Results for crystals that contain aluminium: band gaps

We computed band gaps with HSE06 in VASP 6.6.1 for 15 crystals that contain aluminium, and the table gives the results. The structures used here had already been relaxed with rev-vdW-DF2. The mean atomic mass in the table is not a calculated result: it follows directly from the chemical formula.

| crystal | structure | mean atomic mass (u) | band gap (eV) |
|---|---|---|---|
| AlB2N3 | Fmm2 | 15.10 | 3.553 |
| AlB2N3 | P6_3/mmc | 15.10 | 3.651 |
| AlBN2 | Pmma | 16.45 | 3.578 |
| Al3B3PN5 | P3m1 | 17.87 | 0.643 |
| AlGaB2N4 | Pmm2 | 21.79 | 3.779 |
| Al2PN | P-6m2 | 24.74 | 1.282 |
| AlSiSe | R-3m | 44.68 | 1.793 |
| Al3B5As8 | Pm | 45.90 | 0.000 |
| AlBAs2 | Pmma | 46.91 | 0.000 |
| AlGe2SbS5 | P3m1 | 50.48 | 0.675 |
| Al2PI | P-6m2 | 52.96 | 0.000 |
| Al2TlPC | P4mm | 60.27 | 0.620 |
| AlIn2B3As6 | P-6 | 61.55 | 0.000 |
| AlBSb2 | Pmma | 70.33 | 0.000 |
| Al2Ge2Te5 | P-3m1 | 93.02 | 0.000 |

The mean atomic mass and the band gap tend to move in opposite directions: where the mean atomic mass is higher, the band gap is mostly smaller. Look at Al2TlPC and Al3B5As8 to see that the rule is not strict: Al2TlPC has a higher mean atomic mass (60.27 u against 45.90 u), but a larger band gap (0.620 eV against 0.000 eV). Among the crystals that contain nitrogen, 6 in number, the mean band gap is 2.748 eV. For the other crystals it is 0.343 eV.